## Maximum gap near the Fermi level and change in volume per atom of point defects in crystals that contain sulfur

The table lists 14 point defects in crystals that contain sulfur with their maximum gap near the Fermi level and change in volume per atom. All values come from r2SCAN calculations run in VASP.

| crystal | crystal structure | defect | max. gap near the Fermi level (eV) | change in volume (%) |
|---|---|---|---|---|
| Cr2S3 | R-3 | P-doped, cell of 30 atoms | 0.3 | -0.4 |
| Zr2SN2 | P6_3/mmc | 12.5% As | 0.8 | 0.8 |
| ZnIn2S4 | I-4 | 25% Sn | 1.2 | 2.5 |
| CdCu2SnS4 | I-42m | 12.5% Mg | 0.6 | 2.6 |
| VAg3Se3S | R3m | P-doped, cell of 32 atoms | 0.6 | -0.3 |
| Zn4CdS5 | I-4m2 | 25% Li | 2.5 | 0.9 |
| BeCd3S4 | P-43m | Sb-doped, cell of 32 atoms | 1.1 | 2.4 |
| ZnS | P6_3mc | 25% P | 1.6 | 0.0 |
| ZnHgSeS | P3m1 | Bi-doped, cell of 36 atoms | 0.6 | 3.8 |
| HfS2 | I-42d | Al-doped, cell of 30 atoms | 2.4 | -2.6 |
| MgZn5Te3S3 | P3m1 | I-doped, cell of 36 atoms | 0.9 | 3.5 |
| Ag3SBr | R3 | As-doped, cell of 35 atoms | 0.8 | 0.3 |
| CdS | wurtzite | Al-doped, cell of 36 atoms | 1.6 | -0.5 |
| ZrHfSn2S8 | C2/m | Se-doped, cell of 24 atoms | 0.6 | 0.8 |

Now compare the change in volume per atom with the maximum gap near the Fermi level. In this table there is no clear relation between them. Group the crystals. The 5 that contain zinc have a mean change in volume per atom of 2.1 %. The remaining ones have a mean of 0.3 %. In the table, Bi-doped ZnHgSeS has the largest change in volume per atom. That value is 3.8 %. At the other end sits Al-doped HfS2, with -2.6 %.